Below are the ionisation energy and electron affinity of 10 films with (0001) faces. All values come from PBE calculations run in GPAW 26.7.0.

```
crystal           crystal structure                              film  ionisation energy (eV)  electron affinity (eV)
Ge3H(0001)                        –  10 Å, H-capped, H at the surface                   4.392                    4.29
SiGe(0001)                     R-3m                   6.5 Å, H-capped                   4.823                    3.50
Si15Sb2N18(0001)                  –            7 Å, Sb at the surface                   5.211                    3.73
In2S3(0001)                    R-3c                             6.0 Å                   5.949                    4.68
K3P(0001)                  P6_3/mmc                             5.1 Å                   2.081                    1.83
InMo3Te3(0001)               P6_3/m                             9.2 Å                   4.486                    4.31
Si(0001)                   P6_3/mmc                  19.1 Å, H-capped                   4.497                    3.88
In2Se3(0001)                   R-3c                            12.6 Å                   6.155                    5.86
Rb3Bi(0001)                P6_3/mmc                            17.4 Å                   2.182                    2.16
GeO2(0001)                   P3_121                            13.4 Å                   8.342                    5.08
```

Broadly speaking, the crystals whose ionisation energy is higher are also the ones whose electron affinity is larger. One exception is SiGe(0001) compared with Ge3H(0001): SiGe(0001) has the higher ionisation energy of the two (4.823 eV against 4.392 eV), yet its electron affinity is smaller (3.50 eV against 4.29 eV). Si15Sb2N18(0001) is another exception: its ionisation energy is higher than that of InMo3Te3(0001) (5.211 eV against 4.486 eV), yet its electron affinity is smaller (3.73 eV against 4.31 eV).